Crystals that contain arsenic: calculated effective electron mass and band gap

Using VASP with LAK, I obtained effective electron mass and band gap for 10 crystals that contain arsenic. These are listed in the table. All structures used here had first been relaxed with r2SCAN. The mean atomic mass is given by the formula and was not part of the calculations.

```
crystal	structure	electron mass (mₑ)	mean atomic mass (u)	band gap (eV)
Au3AsSe3	R3c	0.289	128.96	1.54
Cs3As2I9	P-3m1	0.254	120.76	1.61
Ga5InSb5As	Cm	0.032	95.60	0.40
In5SbAs3P	Cm	0.040	95.16	0.43
Cs2RbAsBr6	Fm-3m	0.511	90.56	3.23
La4AsN3	Pm-3m	0.159	84.07	0.35
Sr3AlAs3	Cmce	0.595	73.52	1.46
Sc2AlGaAs4	Amm2	0.430	60.79	1.09
AlBAs2	I2_12_12_1	0.379	46.91	1.56
Sc4AsN3	Cm	0.918	37.10	1.63
```

Of all the crystals, Sc4AsN3 has the largest effective electron mass, at 0.918 mₑ, and Ga5InSb5As has the smallest, at 0.032 mₑ. Sorting by effective electron mass shows a tendency: the crystals with a larger effective electron mass mostly have a larger band gap. Sr3AlAs3 and Cs3As2I9 are an exception. Sr3AlAs3 has the larger effective electron mass (0.595 mₑ against 0.254 mₑ). Yet its band gap is smaller, at 1.46 eV against 1.61 eV.